Volume per atom, band gap, formation energy and density of crystals of two elements

The following table contains volume per atom, band gap, formation energy and density for 12 crystals of two elements. The values were calculated with SIESTA at the vdW-DF2 level.

| crystal | structure | volume per atom (Å³) | band gap (eV) | formation energy (eV/atom) | density (g/cm³) |
|---|---|---|---|---|---|
| TaCu | CsCl type | 15.954 | 0.000 | 0.1874 | 12.724 |
| NaHg2 | P6/mmm | 26.523 | 0.000 | -0.4370 | 8.852 |
| Ta2O5 | Cmmm | 14.601 | 2.034 | -3.2063 | 7.179 |
| AuO2 | Fd-3m | 17.699 | 0.000 | 0.2292 | 7.161 |
| V2N | I4_1/amd | 11.063 | 0.000 | -0.9046 | 5.798 |
| Ta2O5 | I4/mmm | 19.710 | 1.607 | -3.0601 | 5.319 |
| NiO2 | P6_3/mmc | 11.476 | 0.753 | -0.9093 | 4.374 |
| FeO2 | Fd-3m | 11.153 | 0.000 | -1.3913 | 4.360 |
| Si3N4 | P6_3/m | 11.064 | 4.253 | -1.1653 | 3.008 |
| BeO | zinc blende | 7.253 | 7.303 | -3.0396 | 2.863 |
| MgO | zinc blende | 12.693 | 3.478 | -3.0357 | 2.636 |
| Mg2Si | antifluorite | 22.280 | 0.239 | -0.1660 | 1.905 |

- Among the crystals listed, AuO2 has the highest formation energy, at 0.2292 eV/atom, and Ta2O5 (Cmmm) the lowest, at -3.2063 eV/atom.
- The formation energy is mostly lower where the band gap is larger.
- An exception is formed by Si3N4 and Ta2O5 (I4/mmm): the band gap of Si3N4 (4.253 eV) is larger than that of Ta2O5 (I4/mmm) (1.607 eV), yet its formation energy (-1.1653 eV/atom) is higher than that of Ta2O5 (I4/mmm) (-3.0601 eV/atom).
- When the 7 crystals that contain oxygen are taken separately, their mean formation energy is -2.0590 eV/atom, against -0.4971 eV/atom for all others.